**Table of band gap and formation energy: crystals that contain oxygen**

Using GPAW at the PBEsol level, I obtained the band gap and formation energy of 12 crystals that contain oxygen, as listed below. I cannot tell from these calculations whether every crystal here can actually be made. Some of them are known only on paper.

| crystal | structure | band gap (eV) | formation energy (eV/atom) |
|---|---|---|---|
| Ta3NbO8 | C2/m | 0.000 | −2.64 |
| NbMnB2O6 | R-3 | 0.000 | −2.21 |
| AlIn2FeO6 | C2/m | 0.000 | −1.48 |
| NbGe3O8 | P-4m2 | 0.000 | −1.75 |
| SrVO3 | cubic perovskite | 0.000 | −2.83 |
| SrMnO3 | I4/mcm | 0.489 | −2.32 |
| YV2InO8 | I-4 | 2.008 | −2.52 |
| ZrSnO4 | Pc | 3.051 | −2.62 |
| Hf2TiSiO8 | Pm | 3.095 | −3.10 |
| Zr2HfO6 | I4/mmm | 3.357 | −3.51 |
| Zr2HfSiO8 | C222 | 3.424 | −3.21 |
| Hf3SiO8 | I-42m | 4.533 | −3.34 |

- The formation energy and the band gap tend to move in opposite directions: where the formation energy is higher, the band gap is mostly smaller.
- One counterexample is SrMnO3 compared with Ta3NbO8. Its formation energy is higher (−2.32 eV/atom versus −2.64 eV/atom), while its band gap is larger (0.489 eV versus 0.000 eV).
- The formation energy is nearly the same for Ta3NbO8 and ZrSnO4 (−2.64 eV/atom and −2.62 eV/atom), yet their band gaps differ clearly: 0.000 eV and 3.051 eV.